The gap between filled and empty levels and outward shift of the neighbours of point defects in crystals that contain boron

The table below lists the gap between filled and empty levels and outward shift of the neighbours of 6 point defects in crystals that contain boron, all calculated with PBE+D3(BJ) in VASP.

| crystal | crystal structure | defect | gap between filled and empty levels (eV) | mean outward shift of neighbours (Å) |
|---|---|---|---|---|
| AlBPN | P-6m2 | B vacancy, cell of 35 atoms | 0.000 | −0.07 |
| Al2GaB3P3N3 | P-62m | P vacancy, cell of 35 atoms | 0.000 | −0.11 |
| GaBPN | P-6m2 | Ga vacancy, cell of 35 atoms | 0.018 | 0.10 |
| AlB5P3N3 | Cm | N-on-P antisite (site 2 of 3), cell of 36 atoms | 0.924 | −0.24 |
| Al2GaB3N6 | Cm | Ga-on-B antisite (site 1 of 3), cell of 36 atoms | 1.269 | 0.24 |
| NaBH8O7 | P-1 | O vacancy (site 5 of 7), cell of 33 atoms | 3.951 | −1.04 |

In this table there is no clear relation between the outward shift of the neighbours and the gap between filled and empty levels.